## The band gaps of crystals that contain nitrogen

Here we compare 11 crystals that contain nitrogen by their band gaps. The values are not measured but calculated, with HSE06 in VASP. The crystal structures had been relaxed beforehand with another method, PBEsol. Note the difference in kind: the mean atomic mass comes from the formula, not from the calculations.

| crystal | mean atomic mass (u) | band gap (eV) |
|---|---|---|
| Al2GaN3 (P-3m1) | 27.6 | 4.3 |
| TiSiN2O (Cc) | 24.0 | 3.8 |
| KLaBrN (R3m) | 68.0 | 3.2 |
| Hf2N2O (I4/mmm) | 80.2 | 3.0 |
| Y2ScGaN4 (C2/m) | 43.6 | 1.6 |
| GaInN2 (Pmn2_1) | 53.1 | 1.6 |
| YSc3Al2N6 (C2/m) | 30.1 | 1.5 |
| Sc2MoN2O2 (P-6m2) | 35.1 | 0.0 |
| YTi3N (Pm-3m) | 49.3 | 0.0 |
| HfCrN2 (P4/mmm) | 64.6 | 0.0 |
| Ti3InN (Pm-3m) | 54.5 | 0.0 |

In this table, band gap and mean atomic mass show no clear relation to each other.

These calculations cannot tell us whether every crystal listed can be made in practice, and several exist only on paper.